The table lists basal-plane Drude plasma energy and lattice parameter a for 7 crystals of space group P3m1. All values were calculated with PBE+D3(BJ) in VASP 6.6.1.

| crystal | basal-plane Drude plasma energy (eV) | a (Å) |
|---|---|---|
| Pd2Te2SeS | 5.24 | 3.861 |
| PdTeS | 5.03 | 3.815 |
| NbSnSeS3 | 2.85 | 3.477 |
| NbMoTe2Se2 | 1.93 | 3.456 |
| NbMoSe3S | 2.40 | 3.320 |
| TaMoSe3S | 2.35 | 3.320 |
| TaWSeS3 | 2.71 | 3.256 |

Sort the rows by basal-plane Drude plasma energy, and the lattice parameter a mostly rises along with it. TaWSeS3 and NbMoTe2Se2 go against this. TaWSeS3 has the higher basal-plane Drude plasma energy (2.71 eV against 1.93 eV) but the smaller lattice parameter a (3.256 Å against 3.456 Å).

The highest basal-plane Drude plasma energy belongs to Pd2Te2SeS (5.24 eV), and the lowest basal-plane Drude plasma energy to NbMoTe2Se2 (1.93 eV). Of the crystals, 3 contain molybdenum. Their mean basal-plane Drude plasma energy is 2.23 eV, against 3.96 eV for the others.